Scope: 7 crystals of space group Cm. Quantities: density and volume per atom. Method: PET-OMat-S+D3(BJ), run in UPET. The column for mean atomic mass follows directly from each formula and involves no calculation of the crystal.

```
crystal     mean atomic mass (u)  density (g/cm³)  volume per atom (Å³)
Al3BN4                     18.47             3.34                   9.2
GaAl3N4                    25.84             4.02                  10.7
Al2In2BAs5                 66.90             4.90                  22.7
GaInAsP                    72.61             4.98                  24.2
MgZn7O8                    38.12             5.23                  12.1
WMoS4                      68.01             6.43                  17.6
Mo4Te3S5                   77.24             6.44                  19.9
```

- The density is highest for Mo4Te3S5, at 6.44 g/cm³, and lowest for Al3BN4, at 3.34 g/cm³.
- The mean atomic mass and the density tend to rise together. Where the mean atomic mass is higher, the density is mostly higher.
- Al2In2BAs5 departs from the tendency relative to MgZn7O8: a higher mean atomic mass (66.90 u against 38.12 u) with a lower density (4.90 g/cm³ against 5.23 g/cm³).
- Al2In2BAs5 is less dense than MgZn7O8 because its atoms take up more room (22.7 Å³ against 12.1 Å³ per atom). Density is mean atomic mass over volume per atom, and the volume ratio exceeds the mass ratio.
- Al2In2BAs5 and WMoS4 have nearly the same mean atomic mass (66.90 u and 68.01 u) but clearly different densities (4.90 g/cm³ and 6.43 g/cm³).